Below are the minimum optical phonon frequency, volume per atom and transverse speed of sound of 18 crystals that contain potassium, each calculated with PET-OMat-S using UPET.

```
crystal,structure,min. optical phonon at Γ (cm⁻¹),volume per atom (Å³),transverse speed of sound (km/s)
K2NbVO6,P4/mmm,-494.6,12.46,5.17
K2TiWO6,P4/mmm,-344.6,12.61,4.47
KOs2S6,Fd-3m,-134.9,24.68,2.43
K2ZrWO6,P4/mmm,-111.8,13.75,4.18
RbKCd2F6,Fm-3m,-81.9,18.05,2.27
KLaSn2S6,P4/mmm,-80.5,25.49,2.26
KAsS2,R-3m,-48.5,23.52,3.02
K2CdCl4,I4/mmm,-26.8,31.41,1.74
K2SnI6,P2_1/c,18.5,45.11,0.69
KMnP2S7,C2,20.0,24.87,1.77
K4BeSb2,R-3m,27.4,41.30,1.38
KScGa8,C2/m,36.0,20.65,1.94
K3Fe2Cl7,I4/mmm,40.6,26.02,2.03
KHf2FeO6,Amm2,52.5,14.03,2.88
K2FeAgH6,P4/mmm,66.5,12.32,2.76
KPd2As2,P4/mmm,92.6,20.63,2.13
KIrS2,P-3m1,94.1,20.77,2.60
KTaSO2,P4mm,113.3,18.91,2.79
```

I find the highest transverse speed of sound for K2NbVO6 (5.17 km/s) and the lowest for K2SnI6 (0.69 km/s). I see a tendency for a larger volume per atom to go with a lower transverse speed of sound. It is not without exceptions. I note an exception in KAsS2 and RbKCd2F6. The volume per atom is 23.52 Å³ for KAsS2 and 18.05 Å³ for RbKCd2F6, and the transverse speed of sound is 3.02 km/s and 2.27 km/s, so the transverse speed of sound of KAsS2 is higher. KOs2S6 compared with KScGa8 is a further case. Its volume per atom is larger (24.68 Å³ vs. 20.65 Å³), and its transverse speed of sound is nevertheless higher (2.43 km/s vs. 1.94 km/s). I report imaginary phonon frequencies with a minus sign. A structure that has one is not stable in the form shown.